The table lists the maximum atomic spin moment and maximum gap near the Fermi level of 13 point defects in crystals that contain oxygen. All values were calculated with LDA in CP2K 2026.2. The crystal structures were relaxed with PBEsol beforehand.

```
crystal,crystal structure,defect,max. spin moment of an atom (μB),max. gap near the Fermi level (eV)
MgSe2O5,Pbcn,"In-doped, cell of 32 atoms",0.3,2.5
CsAlO2,Fd-3m,"Sn-doped, cell of 32 atoms",0.6,2.7
ScGaBi2O6,R3,"Ge-doped, cell of 40 atoms",0.5,1.8
Sc2O3,P-3m1,11.1% N,0.7,2.6
SiO2,P4_12_12,"H interstitial, cell of 25 atoms",0.8,3.0
GaIn3O6,R3,"Zn-doped, cell of 40 atoms",0.1,1.2
LaCrO3,R-3c,"Ga-doped, cell of 40 atoms",2.7,1.3
Al3GaO6,R3,"Al vacancy (site 1 of 3), cell of 39 atoms",0.4,4.3
SnO2,P4_2/mnm,"N-doped, −0.8% biaxial strain in the (001) plane, cell of 24 atoms",0.9,0.7
Ga2O3,R-3c,"Zn-doped, cell of 40 atoms",0.1,2.4
ZrTiPb2O6,P4mm,"O vacancy (next to 1 Ti), cell of 29 atoms",0.0,1.7
In2SiGeO7,Cm,"Al-doped, cell of 44 atoms",0.4,2.0
Mg3MnO4,C2/m,"Mg-on-Mn antisite, cell of 32 atoms",4.7,1.2
```

The largest maximum atomic spin moment in the table belongs to the Mg-on-Mn antisite in Mg3MnO4 (4.7 μB). The smallest maximum atomic spin moment belongs to the O vacancy in ZrTiPb2O6 (0.0 μB). The maximum atomic spin moment does not follow the maximum gap near the Fermi level in any clear way here.